### Bulk modulus, shear modulus, volume per atom and Debye temperature computed for crystals that contain cadmium

What follows are calculated bulk modulus, shear modulus, volume per atom and Debye temperature for 13 crystals that contain cadmium. I did the calculations in MACE at the MACE-MPA-0 level.

```json
[
  {"crystal": "ZnCdSn2O6", "structure": "Cm", "bulk modulus (GPa)": 100, "shear modulus (GPa)": 54.0, "volume per atom (Å³)": 13.580, "elastic Debye temperature (K)": 408.2},
  {"crystal": "In2CdTe2Se2", "structure": "Aem2", "bulk modulus (GPa)": 25, "shear modulus (GPa)": 12.8, "volume per atom (Å³)": 34.022, "elastic Debye temperature (K)": 159.5},
  {"crystal": "MnCd3S4", "structure": "Pmm2", "bulk modulus (GPa)": 52, "shear modulus (GPa)": 14.8, "volume per atom (Å³)": 25.157, "elastic Debye temperature (K)": 212.7},
  {"crystal": "Mg3ZnCd4O8", "structure": "P1", "bulk modulus (GPa)": 99, "shear modulus (GPa)": 30.0, "volume per atom (Å³)": 14.434, "elastic Debye temperature (K)": 332.3},
  {"crystal": "ZnBeCdSe3", "structure": "P3m1", "bulk modulus (GPa)": 56, "shear modulus (GPa)": 22.2, "volume per atom (Å³)": 23.538, "elastic Debye temperature (K)": 245.6},
  {"crystal": "MgCdGe2As4", "structure": "I-4", "bulk modulus (GPa)": 55, "shear modulus (GPa)": 19.7, "volume per atom (Å³)": 25.993, "elastic Debye temperature (K)": 232.1},
  {"crystal": "Cd3Ni2Ag2Sn3", "structure": "Pm", "bulk modulus (GPa)": 65, "shear modulus (GPa)": 20.1, "volume per atom (Å³)": 20.582, "elastic Debye temperature (K)": 190.7},
  {"crystal": "MgCd5Se3S3", "structure": "Pm", "bulk modulus (GPa)": 45, "shear modulus (GPa)": 14.3, "volume per atom (Å³)": 27.705, "elastic Debye temperature (K)": 195.4},
  {"crystal": "Mg2Zn3CdO6", "structure": "Pmmm", "bulk modulus (GPa)": 155, "shear modulus (GPa)": 63.0, "volume per atom (Å³)": 10.669, "elastic Debye temperature (K)": 496.1},
  {"crystal": "ZnCdC2O6", "structure": "R32", "bulk modulus (GPa)": 103, "shear modulus (GPa)": 38.6, "volume per atom (Å³)": 10.902, "elastic Debye temperature (K)": 439.2},
  {"crystal": "CdCoSe2", "structure": "Cm", "bulk modulus (GPa)": 35, "shear modulus (GPa)": 9.6, "volume per atom (Å³)": 24.373, "elastic Debye temperature (K)": 151.5},
  {"crystal": "ZnAl2In2CdO8", "structure": "Imm2", "bulk modulus (GPa)": 148, "shear modulus (GPa)": 61.7, "volume per atom (Å³)": 12.045, "elastic Debye temperature (K)": 474.0},
  {"crystal": "MnCd2Re5Ge4", "structure": "Cmmm", "bulk modulus (GPa)": 136, "shear modulus (GPa)": 56.0, "volume per atom (Å³)": 18.035, "elastic Debye temperature (K)": 280.4}
]
```

In2CdTe2Se2 comes out on top in volume per atom at 34.022 Å³, while Mg2Zn3CdO6 sits at the bottom with 10.669 Å³. I see a general trend: a higher bulk modulus usually comes with a smaller volume per atom. An exception I noticed is MgCdGe2As4: its bulk modulus of 55 GPa is above the 35 GPa of CdCoSe2, but its volume per atom, 25.993 Å³, is larger than the 24.373 Å³ I get for CdCoSe2. For the 5 crystals that contain oxygen I get a mean volume per atom of 12.326 Å³, against 24.926 Å³ for all the others.